For each of 17 point defects in crystals that contain germanium the table gives maximum atomic spin moment, gap between filled and empty levels and substitution energy from r2SCAN calculations run in VASP.

```
crystal     crystal structure                      defect  max. spin moment of an atom (μB)  gap between filled and empty levels (eV)  substitution energy (eV)
MgGeO3                    R-3  Mn-doped, cell of 40 atoms                              4.51                                       2.3                      2.42
Cu2GeO4              I4_1/amd   S-doped, cell of 28 atoms                              0.66                                       0.4                      2.77
Mg2GeO4                spinel  Ag-doped, cell of 56 atoms                              0.43                                       0.0                      7.25
GeO2                 P4_12_12  In-doped, cell of 24 atoms                              0.42                                       1.1                      3.45
SiGe5N8                    Pm   C-doped, cell of 28 atoms                              0.41                                       1.3                      2.85
Si5GeN8                    Pm   C-doped, cell of 42 atoms                              0.39                                       1.4                      3.45
SiGe3O8                  Cmmm  As-doped, cell of 24 atoms                              0.34                                       0.9                      8.56
Ge2SnO6                    C2  Ag-doped, cell of 36 atoms                              0.33                                       0.9                      7.70
ZrHfGe2O8                 I-4  Sb-doped, cell of 24 atoms                              0.27                                       0.3                      2.89
ZnCu2GeS4              Pmn2_1  Cl-doped, cell of 32 atoms                              0.21                                       0.4                      0.64
ZrGeO4                 P4/nbm  Bi-doped, cell of 24 atoms                              0.20                                       0.2                      3.90
Ge2SiN4                 I-42d  Sb-doped, cell of 28 atoms                              0.18                                       0.0                      3.57
Si3GeO8                    C2  Al-doped, cell of 24 atoms                              0.17                                       0.1                      2.68
HfGe5N8                   I-4  Sb-doped, cell of 28 atoms                              0.15                                       0.0                      2.38
Zr3GeO8                 I-42m  Sc-doped, cell of 24 atoms                              0.11                                       0.0                      2.89
BaGeB2O6                  R-3  Al-doped, cell of 70 atoms                              0.09                                       0.1                     −1.87
ZnCdSiGeO6                 R3  Ga-doped, cell of 40 atoms                              0.09                                       0.0                      0.97
```

Crystals with a larger maximum atomic spin moment tend to have a larger gap between filled and empty levels. The tendency fails for Ag-doped Mg2GeO4 compared with Cl-doped ZnCu2GeS4. Its maximum atomic spin moment is larger (0.43 μB against 0.21 μB), but its gap between filled and empty levels is smaller (0.0 eV against 0.4 eV). Compared with C-doped Si5GeN8, S-doped Cu2GeO4 too combines a larger maximum atomic spin moment (0.66 μB against 0.39 μB) with a smaller gap between filled and empty levels (0.4 eV against 1.4 eV).